### Results for point defects in crystals that contain niobium: density of states near the Fermi level and pair interaction energy

Calculations with r2SCAN in the unnamed plane-wave code gave the density of states near the Fermi level and pair interaction energy listed here for 7 point defects in crystals that contain niobium.

| crystal | crystal structure | defect | DOS within 0.4 eV of the Fermi level (states/eV per atom) | pair interaction energy, negative for attraction (eV) |
|---|---|---|---|---|
| NbTe2 | C2/m | far pair of Se dopants, cell of 27 atoms | 0.43 | −0.094 |
| NbAl6W | I4/mmm | far pair of Zn dopants, cell of 32 atoms | 0.23 | 0.189 |
| NbB | Cmcm | close pair of Al dopants, cell of 28 atoms | 0.25 | −0.112 |
| NbB2 | P6/mmm | far pair of Al dopants, cell of 54 atoms | 0.33 | −0.421 |
| Nb5C2N3 | Cm | far pair of Ta dopants, cell of 30 atoms | 0.43 | 0.013 |
| NbS | WC type | middle pair of Se dopants, cell of 36 atoms | 0.59 | 0.032 |
| Ta4NbC4 | I4/m | far pair of S dopants, cell of 36 atoms | 0.34 | −0.382 |

We saw no clear link between the pair interaction energy and the density of states near the Fermi level of these crystals.